## Crystals that contain cobalt: maximum atomic spin moment and volume per atom

13 crystals that contain cobalt, each with its maximum atomic spin moment and volume per atom. The numbers come from my PBE calculations in VASP 6.6.1.

| crystal | structure | max. spin moment of an atom (μB) | volume per atom (Å³) |
|---|---|---|---|
| Sr3Co11B4 | P6/mmm | 1.8 | 12.6 |
| Nb4Co4Ge7 | I4/mmm | 0.0 | 14.4 |
| VGa4Co8Ni3 | R-3m | 1.3 | 11.6 |
| Co7Ru | Amm2 | 1.7 | 11.2 |
| Sc3Fe2CoSn3 | P-62m | 1.9 | 18.1 |
| CdCo3N | Pm-3m | 1.1 | 11.4 |
| MnAl12Co | Amm2 | 0.0 | 15.2 |
| NaMgCo6Si4 | Imm2 | 0.0 | 13.2 |
| Zr6Zn16Co6Cu | Fm-3m | 0.4 | 15.0 |
| YCoSi | Pnma | 0.0 | 16.7 |
| Co3Ni3Cu2 | P4mm | 1.7 | 11.2 |
| Cr13CoP6 | P3m1 | 0.0 | 11.6 |
| Co3Pd2 | I4/mmm | 1.9 | 12.8 |

In this table the volume per atom does not follow the maximum atomic spin moment in any clear way.

Measured volumes are usually a little smaller than those from PBE, so the densities here are likely slightly low.